### Results for crystals of space group P4mm that contain nitrogen: formation energy and lattice parameter a

For 8 crystals of space group P4mm that contain nitrogen, the table gives the formation energy and lattice parameter a calculated with PBEsol in VASP 6.6.1. Unlike the other columns, the mean atomic mass comes directly from the formula.

| crystal | mean atomic mass (u) | formation energy (eV/atom) | a (Å) |
|---|---|---|---|
| SrTaNO2 | 62.9 | -2.474 | 3.976 |
| BaTaNO2 | 72.9 | -2.473 | 4.052 |
| CaTaNO2 | 53.4 | -2.419 | 3.877 |
| YSc4GaN6 | 35.2 | -1.663 | 3.189 |
| Sc2AlInN4 | 36.0 | -1.236 | 3.155 |
| Ta3WMo4N4 | 97.2 | -0.744 | 3.058 |
| AlGaInN3 | 42.3 | -0.341 | 2.935 |
| Mn6ZnAgCN | 52.9 | -0.094 | 3.789 |

Where the lattice parameter a is larger, the formation energy tends to be lower. Against the tendency, Mn6ZnAgCN has a larger lattice parameter a than Sc2AlInN4 (3.789 Å against 3.155 Å) and still a formation energy that is higher, -0.094 eV/atom against -1.236 eV/atom. Lattice parameter a ranges from 2.935 Å for AlGaInN3 to 4.052 Å for BaTaNO2.

Some of these crystals exist only on paper, and calculations like these cannot show whether all of them can be made.